Calculations with PBEsol in VASP gave the density of states near the Fermi level, volume per atom and Debye temperature of 14 crystals that contain zinc, which are collected in this table.

```
crystal     structure  DOS within 0.2 eV of the Fermi level (states/eV per atom)  volume per atom (Å³)  elastic Debye temperature (K)
BaZn        CsCl type                                                        0.7                  31.7                         194.57
YZn              R-3m                                                        1.2                  24.1                         244.58
ZnCoTe2         P-3m1                                                        0.7                  19.6                         244.92
MgZnSn   half-Heusler                                                        0.2                  21.4                         258.71
ZnNiSn2         P-3m1                                                        0.4                  18.7                         279.54
BaZn2P2        I4/mmm                                                        0.1                  20.6                         306.96
ZrZn3      Cu3Au type                                                        0.7                  16.1                         348.58
ScZn2          I4/mmm                                                        0.7                  16.4                         366.46
TaZn3      Cu3Au type                                                        0.3                  14.5                         373.87
Zn3W       Cu3Au type                                                        0.2                  13.8                         382.63
ScZn        CsCl type                                                        1.0                  18.0                         385.63
ZnNi           P4/mmm                                                        0.3                  11.5                         419.59
Sc3ZnC          Pm-3m                                                        1.4                  17.8                         455.58
ZnFe3C          Pm-3m                                                        0.7                  10.4                         591.88
```

Where the Debye temperature was higher, the volume per atom was usually smaller. ScZn and ZrZn3 went against this. With a Debye temperature of 385.63 K, ScZn exceeded ZrZn3, at 348.58 K, yet the volume per atom of ScZn was 18.0 Å³ and thus larger than the 16.1 Å³ of ZrZn3. Another exception concerned Sc3ZnC and TaZn3. Although Sc3ZnC had the higher Debye temperature, at 455.58 K against 373.87 K, its volume per atom was larger, at 17.8 Å³ against 14.5 Å³ for TaZn3. The highest Debye temperature in the table, 591.88 K, was found for ZnFe3C. The lowest, 194.57 K, was found for BaZn.